Ionisation energy, band gap and electron affinity for a set of films with (110) faces

Here we look at 21 films with (110) faces. Their ionisation energy, band gap and electron affinity were calculated in Quantum ESPRESSO with PBE, and the table below shows the results.

```
crystal,crystal structure,film,ionisation energy (eV),band gap (eV),electron affinity (eV)
NiPt3S4(110),Pmmm,9.0 Å,5.4,0.25,5.133
SnPbTe2(110),P4/mmm,16.2 Å,4.2,0.35,3.847
Ga5Sb2As3(110),–,"10 Å, Sb at the surface",4.5,0.36,4.092
HfSiTe4(110),Cmc2_1,7.6 Å,4.7,0.45,4.256
In2SbP(110),–,"9 Å, P at the surface",4.9,0.45,4.414
TiSnSe4(110),Imma,5.3 Å,5.6,0.47,5.152
InBi(110),zinc blende,4.8 Å,4.4,0.73,3.683
GaCuSe2(110),I-42d,10.1 Å,5.1,0.89,4.258
LiCdAs(110),half-Heusler,4.5 Å,4.3,0.98,3.314
BaO(110),rock salt,11.9 Å,2.7,1.56,1.131
ZnTe(110),zinc blende,6.6 Å,5.2,1.67,3.566
AlCuS2(110),I-42d,7.5 Å,5.5,1.79,3.728
Na2Se(110),antifluorite,4.8 Å,4.4,2.09,2.275
MgO(110),rock salt,12.0 Å,4.7,2.09,2.572
Pb2ClOF(110),Cmme,10.6 Å,5.6,2.70,2.918
TiO2(110),C2/m,3.6 Å,7.5,3.20,4.310
TaAlO4(110),C2/m,10.9 Å,7.0,3.80,3.188
KCl(110),rock salt,6.8 Å,5.6,4.06,1.576
ZrSiO4(110),I4_1/amd,9.4 Å,7.8,4.19,3.604
NaCl(110),rock salt,16.1 Å,6.3,4.32,1.956
BaSrCl2F2(110),Imma,6.5 Å,6.5,5.00,1.511
```

As for the band gap, the two ends of the range are marked by BaSrCl2F2(110) with 5.00 eV and by NiPt3S4(110) with 0.25 eV. Crystals with a larger electron affinity tend to have a smaller band gap. Contrary to this tendency, ZrSiO4(110) has a larger electron affinity than BaO(110) (3.604 eV against 1.131 eV), while its band gap is larger (4.19 eV against 1.56 eV). Likewise, the band gap of TiO2(110), 3.20 eV, is larger than that of LiCdAs(110), 0.98 eV, even though the electron affinity of TiO2(110) is larger (4.310 eV versus 3.314 eV). Grouping the crystals gives the following means for the band gap: 4.02 eV for the 4 that contain chlorine, and 1.49 eV for the remainder.